## Computed transverse speed of sound and mean nearest-neighbour distance for a set of elemental crystals

The table below collects the calculated transverse speed of sound and mean nearest-neighbour distance of 16 elemental crystals, obtained with r2SCAN in the unnamed plane-wave code.

| crystal | transverse speed of sound (km/s) | mean nearest-neighbour distance (Å) |
|---|---|---|
| C (P6_3/mmc) | 12.553 | 1.537 |
| Re (hcp) | 2.935 | 2.743 |
| Ag (P6_3/mmc) | 1.700 | 2.889 |
| Si (I4_1/amd) | 4.136 | 2.497 |
| Rh (fcc) | 3.629 | 2.687 |
| Sc (fcc) | 2.454 | 3.287 |
| Hf (P6/mmm) | 2.275 | 2.944 |
| Sb (bcc) | 1.778 | 3.271 |
| Be (hcp) | 9.317 | 2.208 |
| Ba (bcc) | 1.314 | 4.388 |
| Lu (hcp) | 1.741 | 3.396 |
| Pd (Fd-3m) | 2.191 | 2.706 |
| Ti (fcc) | 2.950 | 2.907 |
| Re (fcc) | 3.109 | 2.753 |
| Ge (P6_3/mmc) | 3.228 | 2.452 |
| Ti (hcp) | 3.392 | 2.871 |

Crystals with a larger mean nearest-neighbour distance mostly have a lower transverse speed of sound. For Sc, the mean nearest-neighbour distance of 3.287 Å exceeds the 2.889 Å of Ag, yet its transverse speed of sound is higher, 2.454 km/s against 1.700 km/s, contrary to the trend. The transverse speed of sound ranges from 1.314 km/s for Ba to 12.553 km/s for C.